# Calculated values of density of states near the Fermi level, mean nearest-neighbour distance and Fermi velocity for elemental crystals

Listed below are the density of states near the Fermi level, mean nearest-neighbour distance and Fermi velocity of 16 elemental crystals, each computed at the PW91 level with SIESTA.

| crystal | DOS within 0.2 eV of the Fermi level (states/eV per atom) | mean nearest-neighbour distance (Å) | mean Fermi velocity (×10⁵ m/s) |
|---|---|---|---|
| Na (C2/m) | 0.456 | 3.68 | 10.4 |
| In (Pm-3m) | 0.577 | 3.10 | 12.8 |
| Ta (fcc) | 1.221 | 2.99 | 5.6 |
| Au (bcc) | 0.285 | 2.87 | 14.0 |
| Ta (bcc) | 1.350 | 2.87 | 5.9 |
| Ag (bcc) | 0.282 | 2.86 | 14.0 |
| W (fcc) | 1.299 | 2.86 | 4.7 |
| Mo (fcc) | 1.304 | 2.83 | 5.3 |
| Pt (fcc) | 1.882 | 2.81 | 4.1 |
| Pd (fcc) | 2.232 | 2.79 | 2.7 |
| Pt (hcp) | 1.986 | 2.77 | 3.6 |
| Al (I4_1/amd) | 0.503 | 2.75 | 13.6 |
| Pd (bcc) | 1.355 | 2.72 | 4.5 |
| Rh (fcc) | 1.384 | 2.71 | 5.8 |
| Nb (P6/mmm) | 0.998 | 2.68 | 4.5 |
| Si (I4_1/amd) | 0.361 | 2.52 | 12.7 |

The density of states near the Fermi level ranged from 0.282 states/eV per atom for Ag to 2.232 states/eV per atom for Pd (fcc). On the whole, the Fermi velocity and the density of states near the Fermi level moved in opposite directions: crystals whose Fermi velocity was higher mostly had a lower density of states near the Fermi level. An exception was Rh, whose Fermi velocity of 5.8 ×10⁵ m/s exceeded the 4.5 ×10⁵ m/s of Nb, while its density of states near the Fermi level of 1.384 states/eV per atom was higher than the 0.998 states/eV per atom of Nb.